The table below gives the degree of spin polarisation near the Fermi level and density of states near the Fermi level of 6 crystals that contain scandium, which I calculated with PW91 in VASP. Before these calculations, I relaxed all structures with PBE.

| crystal | structure | degree of spin polarisation (%) | DOS within 0.2 eV of the Fermi level (states/eV per atom) |
|---|---|---|---|
| Sc2MnSiN4 | P-6m2 | 43.3 | 0.253 |
| Sc2Ni2I3N3 | P-6m2 | 26.5 | 0.317 |
| Sc2Ni2Br3N3 | P-6m2 | 24.7 | 0.381 |
| Sc2CoSiN4 | P-6m2 | 15.2 | 0.769 |
| Sc2CrSiN4 | P-6m2 | 14.2 | 0.405 |
| ScTaCo2 | P4/mmm | 4.2 | 1.167 |

As a rule, a higher degree of spin polarisation near the Fermi level goes with a lower density of states near the Fermi level here, with some exceptions. The tendency does not hold for Sc2CoSiN4 and Sc2CrSiN4. Although Sc2CoSiN4 has the higher degree of spin polarisation near the Fermi level, 15.2 % compared with 14.2 %, its density of states near the Fermi level of 0.769 states/eV per atom is higher than the 0.405 states/eV per atom of Sc2CrSiN4. I find the largest value of degree of spin polarisation near the Fermi level for Sc2MnSiN4, 43.3 %, and the smallest for ScTaCo2, 4.2 %.